Using VASP 6.6.1 with HSE06+D3, we calculated the density, band gap and volume per atom of 14 crystals of space group R-3. The table summarises these values. The mean atomic mass is not a calculated result. It follows directly from the chemical formula.

```
crystal   density (g/cm³)  band gap (eV)  volume per atom (Å³)  mean atomic mass (u)
Cu2SnCl6              3.5           2.31                 24.12                    51
MgPSe3                4.0           3.07                 24.20                    58
ZrCu2Cl6              3.3           3.06                 24.41                    48
MgAsSe3               4.4           2.49                 25.28                    67
S                     2.0           3.43                 26.03                    32
Se                    4.4           2.42                 29.64                    79
InGeTe3               5.9           1.22                 32.10                   114
SiSbTe3               5.5           1.00                 32.39                   107
GeCl3                 2.2           4.88                 33.04                    45
AsCl3                 2.2           5.10                 34.38                    45
GeBr3                 3.4           3.89                 38.70                    78
SiI3                  3.7           3.99                 45.72                   102
GeI3                  4.0           2.89                 46.64                   113
SnI3                  4.0           2.63                 52.46                   125
```

The band gap ranges from 1.00 eV for SiSbTe3 up to 5.10 eV for AsCl3. Crystals with a higher density mostly have a smaller band gap, although this is a tendency rather than a strict rule.

Compare MgPSe3 with Cu2SnCl6. Although the density of MgPSe3 (4.0 g/cm³) is higher than that of Cu2SnCl6 (3.5 g/cm³), the band gap of MgPSe3 (3.07 eV) is larger than that of Cu2SnCl6 (2.31 eV). The mean band gap is 3.84 eV among the 4 crystals that contain chlorine and 2.70 eV among the rest.